The 15 crystals of two elements in the table are listed with their volume per atom and bulk modulus. These were obtained from calculations with PBE+D3 in GPAW.

```
crystal               volume per atom (Å³)  bulk modulus (GPa)
SiC (P6_3mc)                         10.45               219.2
GaP (zinc blende)                    20.93                82.4
GaP (R-3m)                           21.03                76.7
GaAs (NiAs type)                     19.36                74.9
ZnSe (zinc blende)                   22.63                65.0
InS (rock salt)                      22.29                60.7
LaSn3 (Cu3Au type)                   27.03                58.6
LaBi3 (Cu3Au type)                   30.52                55.0
InAs (zinc blende)                   28.72                53.2
InAs (wurtzite)                      28.70                53.0
CuBr (zinc blende)                   22.48                52.9
Mg2Ge (antifluorite)                 21.23                52.6
GaSb (wurtzite)                      29.30                49.2
HgSe (zinc blende)                   29.38                48.3
InSb (wurtzite)                      35.15                42.2
```

- The volume per atom ranges from 10.45 Å³ for SiC to 35.15 Å³ for InSb.
- In most cases, a crystal whose volume per atom is larger has a lower bulk modulus.
- LaSn3 and Mg2Ge run against this tendency. LaSn3 has the larger volume per atom, 27.03 Å³ against 21.23 Å³, but its bulk modulus, 58.6 GPa, is higher than the 52.6 GPa of Mg2Ge.
- LaBi3 and CuBr deviate too: the larger volume per atom belongs to LaBi3 (30.52 Å³, against 22.48 Å³ for CuBr), but so does the higher bulk modulus (55.0 GPa, against 52.9 GPa).
- For the 4 crystals that contain indium, the volume per atom averages 28.71 Å³, compared with 23.12 Å³ for all others.